## Results for crystals of space group P-43m that contain sulfur: bulk modulus, Poisson's ratio and lattice parameter a

I ran PET-MAD-S 1.6 calculations in UPET 0.3.1 for 11 crystals of space group P-43m that contain sulfur, and the table gives the resulting bulk modulus, Poisson's ratio and lattice parameter a.

```
crystal  bulk modulus (GPa)  Poisson's ratio  a (Å)
Y4P2S3                   54            0.394   6.43
Cd4SeS3                  58            0.384   5.94
Cs4SnS4                  15            0.251   7.02
Hg4SeS3                  52            0.389   6.00
NbCu3S4                  40            0.227   5.50
Hg3PbS4                  50            0.459   6.09
Cs4SeS4                  15            0.284   6.98
Cd4Se3S                  51            0.364   6.07
Rb4SnS4                  17            0.228   6.74
Li3NbS4                  12            0.362   6.08
Hg4Se3S                  48            0.375   6.13
```

There was a general tendency for a higher bulk modulus to go with a higher Poisson's ratio. NbCu3S4 and Li3NbS4 did not fit this. The bulk modulus of NbCu3S4 was higher (40 GPa against 12 GPa), but its Poisson's ratio was lower, 0.227 against 0.362. The Poisson's ratio ranged from 0.227 for NbCu3S4 up to 0.459 for Hg3PbS4. I split the table into the 3 crystals that contain mercury and the remainder. The mean Poisson's ratio was 0.408 for the first group and 0.312 for the second.